# Overview of volume per atom and formation energy for crystals that contain copper

For 10 crystals that contain copper, the table lists volume per atom and formation energy. These are calculated values, obtained with r2SCAN-L in VASP 6.6.1. The mean atomic mass follows from the formula alone and needs no calculation of this kind.

```
crystal	volume per atom (Å³)	mean atomic mass (u)	formation energy (eV/atom)
TiCu4Ag (F-43m)	13.44	68.32	-0.02
AlCuTe2 (I-42d)	27.48	86.43	-0.41
TiCu4Ru (F-43m)	12.71	67.19	-0.03
TiAlCu6 (Pmm2)	12.53	57.02	-0.10
V7Cu (Im-3m)	13.13	52.52	0.06
Ti2CuW (P4/mmm)	15.32	85.78	-0.05
Al2Cu (I4/mcm)	14.43	39.17	-0.13
CdCuAgGeTe4 (I-4)	30.77	108.36	-0.20
CaCu2Sn2 (C2/m)	21.32	80.92	-0.31
Cu3AgPt2 (P3m1)	14.23	114.78	-0.07
```

There is a general tendency for the volume per atom to be smaller where the formation energy is higher. There are exceptions, such as TiCu4Ag compared with TiAlCu6. The formation energy is higher for TiCu4Ag, at -0.02 eV/atom rather than -0.10 eV/atom, and yet the volume per atom is larger, at 13.44 Å³ rather than 12.53 Å³.